Let's look at 12 crystals that contain gallium. We use VASP with MS2 to calculate their minimum direct gaps, and the table sums them up. We don't relax the structures in these runs. That step uses PBEsol, a different method, and happens first. The mean atomic mass in the table doesn't come from the calculations. We get it straight from the formula.

```
crystal     structure  minimum direct gap (eV)  mean atomic mass (u)
AlGaO3            R-3                     4.53                  28.9
AlGaO3            R3c                     4.28                  28.9
Al5GaN6          P3m1                     3.66                  24.1
AlGa2InO6       P-3m1                     2.48                  37.7
AlGa3As3P          Pm                     1.52                  61.5
InGaZnO4          R3m                     1.28                  44.8
AlGaIn6P8          Pm                     1.22                  64.6
Al2GaInN4         R3m                     1.12                  36.8
AlGa4InN6        P3m1                     1.10                  42.1
AlGa3SbAs3         Pm                     0.69                  72.8
GaInAs2            Cm                     0.33                  83.6
AlGaIn6As8         Pm                     0.21                  86.6
```

- Of all these crystals, AlGaIn6As8 shows the smallest minimum direct gap at 0.21 eV, while AlGaO3 (R-3) reaches 4.53 eV, the largest minimum direct gap here.
- When the minimum direct gap goes up, the mean atomic mass mostly goes down.
- Take AlGa3As3P and Al2GaInN4. The minimum direct gap of AlGa3As3P is larger, 1.52 eV against 1.12 eV, but its mean atomic mass, 61.5 u, is higher than that of Al2GaInN4, 36.8 u.
- The 4 crystals that contain oxygen have a mean minimum direct gap of 3.14 eV, and the others have one of 1.23 eV.